### Computed bulk modulus, shear modulus and maximum zone-centre phonon frequency without LO shift for crystals that contain indium

Here are 6 crystals that contain indium, each with its bulk modulus, shear modulus and maximum zone-centre phonon frequency without LO shift as calculated with PBEsol+D3(BJ) in SIESTA 5.4.2.

| crystal | structure | bulk modulus (GPa) | shear modulus (GPa) | max. phonon at Γ, no LO shift (cm⁻¹) |
|---|---|---|---|---|
| In3AsPN | Imm2 | 81.0 | 30 | 416 |
| In3BP4 | P-43m | 85.0 | 41 | 580 |
| InP | wurtzite | 69.3 | 32 | 340 |
| GaInSe2 | R3m | 36.5 | 21 | 276 |
| InAs | zinc blende | 61.3 | 26 | 222 |
| In2O3 | R-3c | 160.0 | 61 | 587 |

There is a clear tendency here. Where the maximum zone-centre phonon frequency without LO shift is higher, the bulk modulus is usually higher too. GaInSe2 and InAs are an exception. GaInSe2 has a higher maximum zone-centre phonon frequency without LO shift than InAs (276 cm⁻¹ and 222 cm⁻¹), but a lower bulk modulus (36.5 GPa and 61.3 GPa). Compare In3BP4 and In2O3. Their maximum zone-centre phonon frequency without LO shift is nearly equal, 580 cm⁻¹ and 587 cm⁻¹, while their bulk modulus clearly differs, 85.0 GPa and 160.0 GPa. The highest maximum zone-centre phonon frequency without LO shift belongs to In2O3 (587 cm⁻¹), the lowest maximum zone-centre phonon frequency without LO shift to InAs (222 cm⁻¹).